Results for crystals with the wurtzite structure: bulk modulus and lattice parameter a

For 8 crystals with the wurtzite structure, we calculated bulk modulus and lattice parameter a with SevenNet-0 as implemented in SevenNet, and the results are collected below.

| crystal | bulk modulus (GPa) | a (Å) |
|---|---|---|
| CdO | 87.4 | 3.665 |
| AlAs | 67.4 | 4.042 |
| SiGe | 77.1 | 3.934 |
| AlP | 86.1 | 3.890 |
| BeTe | 55.6 | 3.995 |
| InSb | 37.2 | 4.679 |
| CdS | 51.8 | 4.205 |
| InAs | 39.8 | 4.373 |

Of all entries, InSb has the largest lattice parameter a, at 4.679 Å, and CdO the smallest, at 3.665 Å. For most of these crystals, a higher bulk modulus goes along with a smaller lattice parameter a. Look at AlAs and BeTe to see that the rule is not strict: AlAs has a higher bulk modulus (67.4 GPa against 55.6 GPa), but a larger lattice parameter a (4.042 Å against 3.995 Å).